Computed values of mean nearest-neighbour distance, minimum direct gap and ionisation energy for films that contain hafnium

For this report, the mean nearest-neighbour distance, minimum direct gap and ionisation energy of 9 films that contain hafnium were calculated with r2SCAN using VASP 6.6.1, and the results are collected in the following table.

| crystal | crystal structure | film | mean nearest-neighbour distance (Å) | minimum direct gap (eV) | ionisation energy (eV) |
|---|---|---|---|---|---|
| HfO2(010) | P2_1/c | 7.7 Å | 2.00 | 2.4 | 3.9 |
| Y2HfO5(001) | Cmcm | 16.1 Å | 2.09 | 3.8 | 4.6 |
| ZrHfSe4(11-20) | R-3m | 4.9 Å | 2.62 | 0.6 | 4.9 |
| Hf2N2O(100) | C2/m | 17.7 Å | 2.09 | 2.5 | 5.0 |
| HfSnO4(100) | C2/m | 5.3 Å | 2.04 | 2.5 | 6.2 |
| HfSnS4(110) | Imma | 10.4 Å | 2.45 | 1.4 | 6.5 |
| HfTiO4(001) | C2/m | 6.5 Å | 1.89 | 3.9 | 7.0 |
| ZrHfO4(010) | Pc | 5.2 Å | 1.99 | 4.4 | 7.6 |
| HfSiO4(110) | I4_1/amd | 7.0 Å | 1.71 | 4.9 | 8.2 |

The mean nearest-neighbour distance ranges from 1.71 Å for HfSiO4(110), which has the smallest mean nearest-neighbour distance, up to 2.62 Å for ZrHfSe4(11-20), which has the largest mean nearest-neighbour distance. In most cases, the crystals with a larger mean nearest-neighbour distance are the ones whose minimum direct gap is smaller, so the two properties tend to change in opposite directions. Y2HfO5(001) does not follow this trend, however: its mean nearest-neighbour distance is larger than that of HfO2(010) (2.09 Å against 2.00 Å), yet its minimum direct gap, 3.8 eV, is larger than the 2.4 eV of HfO2(010). HfO2(010) and ZrHfO4(010) have nearly the same mean nearest-neighbour distance (2.00 Å and 1.99 Å), but their minimum direct gap differs clearly, being 2.4 eV for HfO2(010) and 4.4 eV for ZrHfO4(010).